**Calculated static permittivity, lattice parameter a and electronic permittivity of crystals of space group R-3m that contain nitrogen**

The static permittivity, lattice parameter a and electronic permittivity in this table rest on calculations with LDA in the unnamed code and cover 6 crystals of space group R-3m that contain nitrogen.

| crystal | static relative permittivity | a (Å) | electronic relative permittivity |
|---|---|---|---|
| ScAlN2 | 30.7 | 3.01 | 8.052 |
| Sc3Ga2N5 | 44.5 | 3.09 | 9.411 |
| Sc3In2N5 | 42.6 | 3.20 | 9.280 |
| Y2ScGaN4 | 54.9 | 3.26 | 10.421 |
| Y2ScInN4 | 51.1 | 3.33 | 9.857 |
| CdCN2 | 11.4 | 3.47 | 4.709 |

In these crystals, the lattice parameter a does not follow the static permittivity in any clear way.